Listed below are 11 crystals of two elements, each with its density and elastic constant C44 as calculated with PET-MAD-S 1.6 in UPET 0.3.1.

| crystal | density (g/cm³) | C44 (GPa) |
|---|---|---|
| SrLa (WC type) | 4.4 | 9 |
| ZrHf5 (P-6m2) | 12.0 | 39 |
| TaMo2 (P-3m1) | 12.6 | 87 |
| LaIn (CsCl type) | 6.9 | 27 |
| RuO2 (rutile) | 7.1 | 120 |
| V2In (I4/mmm) | 7.6 | 96 |
| InN (zinc blende) | 6.9 | 83 |
| Mg3Sn (P6_3/mmc) | 3.6 | 13 |
| Sr3In (Fm-3m) | 4.0 | 17 |
| SrPt2 (cubic Laves) | 13.3 | 72 |
| YIn (CsCl type) | 6.4 | 41 |

A higher elastic constant C44 is, for the most part, accompanied by a higher density. One exception is RuO2: its elastic constant C44 is higher than that of SrPt2 (120 GPa against 72 GPa), yet its density, 7.1 g/cm³, is lower than that of SrPt2, 13.3 g/cm³. InN and ZrHf5 likewise run against the tendency, since InN combines a higher elastic constant C44 (83 GPa versus 39 GPa for ZrHf5) with a density of 6.9 g/cm³, which is lower than the 12.0 g/cm³ found for ZrHf5.